## Ionisation energy and band gap of films that contain titanium

We list 8 films that contain titanium in the table below. Each row shows the ionisation energy and band gap of one crystal. These values were computed with LAK in VASP. The crystal structures had been relaxed beforehand with a different method, PBE.

```
crystal          crystal structure                    film  ionisation energy (eV)  band gap (eV)
TiSiC2(11-20)                  R3m                   9.6 Å                   4.427           1.04
MgTiO3(0001)                     –  9 Å, Ti at the surface                   4.638           2.72
Mg2TiSnO6(0001)                  –  9 Å, Sn at the surface                   5.965           2.54
TiSnPb2O6(100)                I4/m                   8.5 Å                   6.148           2.16
TiO2(001)                     Pnma                   9.1 Å                   6.929           3.03
ZrTiO4(010)               P2_12_12                  10.3 Å                   7.111           3.33
Mg2TiGeO6(0001)                  –  9 Å, Ge at the surface                   7.634           3.95
HfTiO4(010)                 P2_1/m                   7.3 Å                   7.795           4.02
```

Crystals with a larger band gap mostly have a higher ionisation energy as well. Compare MgTiO3(0001) with TiSnPb2O6(100). The band gap is larger for MgTiO3(0001) (2.72 eV against 2.16 eV). The ionisation energy is lower for MgTiO3(0001) (4.638 eV against 6.148 eV). This runs against the tendency.